**Calculated distance to the site's neighbours and change in volume per atom of tellurium-doped crystals**

The following table holds results for 13 tellurium-doped crystals, namely their distance to the site's neighbours and change in volume per atom. These were computed with MACE-MPA-0 in MACE.

<table>
<tr><th>crystal</th><th>crystal structure</th><th>defect</th><th>mean distance to neighbours (Å)</th><th>change in volume (%)</th></tr>
<tr><td>Al2O3</td><td>R-3c</td><td>Te-doped, cell of 40 atoms</td><td>2.18</td><td>4.46</td></tr>
<tr><td>Ni2SeS</td><td>P-6m2</td><td>Te-doped, cell of 36 atoms</td><td>2.59</td><td>2.00</td></tr>
<tr><td>Cu2GeS3</td><td>Imm2</td><td>Te-doped, cell of 30 atoms</td><td>2.60</td><td>2.76</td></tr>
<tr><td>MgZn2S3</td><td>P3m1</td><td>Te-doped, cell of 48 atoms</td><td>2.64</td><td>1.69</td></tr>
<tr><td>AlGaAsP</td><td>I2_12_12_1</td><td>Te-doped, cell of 32 atoms</td><td>2.69</td><td>1.27</td></tr>
<tr><td>ZnGeAs2</td><td>I-42d</td><td>Te-doped, cell of 32 atoms</td><td>2.71</td><td>1.83</td></tr>
<tr><td>Ag3AsS4</td><td>Pmn2_1</td><td>Te-doped, cell of 32 atoms</td><td>2.72</td><td>2.09</td></tr>
<tr><td>MgSe</td><td>zinc blende</td><td>Te-doped, cell of 54 atoms</td><td>2.76</td><td>0.91</td></tr>
<tr><td>CuInS2</td><td>I-42d</td><td>Te-doped, cell of 32 atoms</td><td>2.76</td><td>1.03</td></tr>
<tr><td>AlInSbAs</td><td>P3m1</td><td>Te-doped, cell of 36 atoms</td><td>2.83</td><td>0.04</td></tr>
<tr><td>In3SbP2</td><td>P3m1</td><td>Te-doped, +2% biaxial strain in the (0001) plane, cell of 24 atoms</td><td>2.91</td><td>0.35</td></tr>
<tr><td>In4SbAs2P</td><td>R3m</td><td>Te-doped, cell of 32 atoms</td><td>2.92</td><td>0.30</td></tr>
<tr><td>Cd3As2</td><td>P4_2/nmc</td><td>Te-doped, cell of 40 atoms</td><td>3.05</td><td>1.24</td></tr>
</table>

The two ends of the distance to the site's neighbours column are Te-doped Cd3As2, whose value of 3.05 Å is the largest, and Te-doped Al2O3, whose value of 2.18 Å is the smallest. As a general tendency, the distance to the site's neighbours and the change in volume per atom move in opposite directions: crystals whose distance to the site's neighbours is larger usually have a smaller change in volume per atom. Te-doped MgZn2S3 and Te-doped Ag3AsS4 are one counterexample. The distance to the site's neighbours of Te-doped Ag3AsS4 (2.72 Å) is larger than that of Te-doped MgZn2S3 (2.64 Å), but the change in volume per atom of Te-doped Ag3AsS4 (2.09 %) is larger than that of Te-doped MgZn2S3 (1.69 %). If only the 3 crystals that contain antimony are considered, the mean distance to the site's neighbours is 2.89 Å. The remaining crystals give a mean of 2.67 Å.